**Computed density of states near the Fermi level and formation energy across crystals of four elements**

Calculated values of density of states near the Fermi level and formation energy are given for 10 crystals of four elements. The calculations used LDA in VASP. The mean atomic mass column follows directly from each formula and was not calculated.

| crystal | mean atomic mass (u) | DOS within 0.2 eV of the Fermi level (states/eV per atom) | formation energy (eV/atom) |
|---|---|---|---|
| TiTaCrC (P-3m1) | 73 | 0.934 | -0.154 |
| V2InCoH6 (Amm2) | 28 | 0.453 | -0.064 |
| NiPt2RuSi2 (R-3m) | 101 | 0.911 | -0.085 |
| FeHgPd2O4 (C2/m) | 67 | 0.635 | -0.796 |
| TaNbVN3 (P3m1) | 61 | 0.128 | -1.532 |
| Ni2AuPtSi2 (P3m1) | 94 | 0.360 | -0.371 |
| La2GaInAg4 (R-3m) | 112 | 0.371 | -0.320 |
| ZrNbCN (I4_1md) | 53 | 0.324 | -1.277 |
| LaDyZnCd (F-43m) | 120 | 3.828 | -0.273 |
| ZrTiSi3Ge (C2) | 49 | 0.347 | -0.598 |

The highest density of states near the Fermi level belongs to LaDyZnCd and the lowest density of states near the Fermi level to TaNbVN3. The formation energy and the density of states near the Fermi level broadly move together: crystals with a higher formation energy generally have a higher density of states near the Fermi level. V2InCoH6 and LaDyZnCd run against this: V2InCoH6 has the higher formation energy (-0.064 eV/atom against -0.273 eV/atom), yet its density of states near the Fermi level is lower, 0.453 states/eV per atom against 3.828 states/eV per atom.